### Exercise: volume per atom, Young's modulus and Poisson's ratio for a set of crystals that contain niobium

In the table, 7 crystals that contain niobium appear with their volume per atom, Young's modulus and Poisson's ratio. Each value was calculated with SevenNet-0 in SevenNet 0.13.0.

```
crystal        structure  volume per atom (Å³)  Young's modulus (GPa)  Poisson's ratio
ZrHfTiNbSi4           Pm                 16.39                 159.30           0.3247
NbC          zinc blende                 14.37                 110.78           0.4111
HfNbFe4            F-43m                 13.81                 137.99           0.3463
Na2NbSbO6          Fm-3m                 12.68                 241.75           0.2598
Nb6PC5             P-31m                 12.31                 112.65           0.4179
TiNb2C3            P-3m1                 11.04                 340.96           0.2980
NbVN2               Pmm2                 10.15                 285.86           0.3438
```

When the crystals were compared by Young's modulus and by Poisson's ratio, a higher Young's modulus was mostly matched by a lower Poisson's ratio. One exception was Nb6PC5. Its Young's modulus of 112.65 GPa was higher than the 110.78 GPa of NbC, but its Poisson's ratio of 0.4179 was higher than the 0.4111 of NbC. At one end of the range stood TiNb2C3, with a Young's modulus of 340.96 GPa, the highest Young's modulus in the table. At the other end stood NbC, with 110.78 GPa.